### Crystals of four elements: lattice thermal conductivity at 300 K, bulk modulus and static permittivity

The table below lists the lattice thermal conductivity at 300 K, bulk modulus and static permittivity of 18 crystals of four elements. I calculated all values with PBEsol in VASP.

```
crystal,structure,lattice thermal conductivity at 300 K (W/(m K)),bulk modulus (GPa),static relative permittivity
LiAlGeO4,I-4,11,60,5.93
LiBePS4,I-4,7,38,7.44
MgZn2SeS2,P3m1,13,66,8.63
MgAl2GeN4,I-4,82,183,8.82
MgGa2GeN4,I-4,75,174,9.86
MgGaInO4,Imma,15,155,10.42
Al2Ga3InN6,P-4m2,69,182,10.52
AlGaAg2O4,P-3m1,27,163,10.96
CaAlPO,P6_3mc,11,81,11.82
AlGaInP3,Imm2,32,79,12.45
SrMg2AsP,P3m1,6,54,14.62
Mg2ZnCdO4,R-3m,7,161,16.33
Ba3HfSn2O9,P-3m1,5,160,23.98
CaTi2PbO6,Pmm2,3,66,28.49
YScAl2N4,R-3m,9,214,34.35
ScAlIn2N4,R3m,6,204,34.50
Ba2ZnMoO6,Fm-3m,4,142,36.67
SrTi2PbO6,Pmm2,3,128,166.60
```

As a rule of thumb, the lattice thermal conductivity at 300 K and the static permittivity pull in opposite directions here: where the lattice thermal conductivity at 300 K is higher, the static permittivity tends to be lower. AlGaInP3 and LiBePS4 break the pattern. With 32 W/(m K), AlGaInP3 has the higher lattice thermal conductivity at 300 K (against 7 W/(m K) for LiBePS4), while its static permittivity of 12.45 is higher than the 7.44 of LiBePS4. Al2Ga3InN6 and LiAlGeO4 also go against the trend. With 69 W/(m K), the lattice thermal conductivity at 300 K of Al2Ga3InN6 is higher than the 11 W/(m K) of LiAlGeO4, but its static permittivity is higher, at 10.52 compared with 5.93.